This table collects calculated maximum zone-centre phonon frequency without LO shift, minimum optical phonon frequency and volume per atom for 7 crystals of space group Amm2. All values come from PBE calculations carried out in GPAW.

```
crystal    max. phonon at Γ, no LO shift (cm⁻¹)  min. optical phonon at Γ (cm⁻¹)  volume per atom (Å³)
KLaTi2O6                                 711.95                             60.6                12.305
SiGe7                                    364.94                             58.8                23.474
Ga3AlAs4                                 350.33                             58.4                23.880
PbTiO3                                   595.01                             54.2                13.060
Ge7Pb                                    257.63                             33.1                26.255
SnPbO3                                   607.11                            -59.2                14.243
ZrTiGe2O6                                716.19                           -199.2                13.779
```

Crystals with a higher maximum zone-centre phonon frequency without LO shift tend to have a smaller volume per atom, although the relation is not strict. Compared with PbTiO3, SnPbO3 has the higher maximum zone-centre phonon frequency without LO shift (607.11 cm⁻¹ against 595.01 cm⁻¹) and yet the larger volume per atom (14.243 Å³ against 13.060 Å³). The phonon frequencies are tabulated with imaginary values shown as negative. A structure with a negative entry is not stable in this form.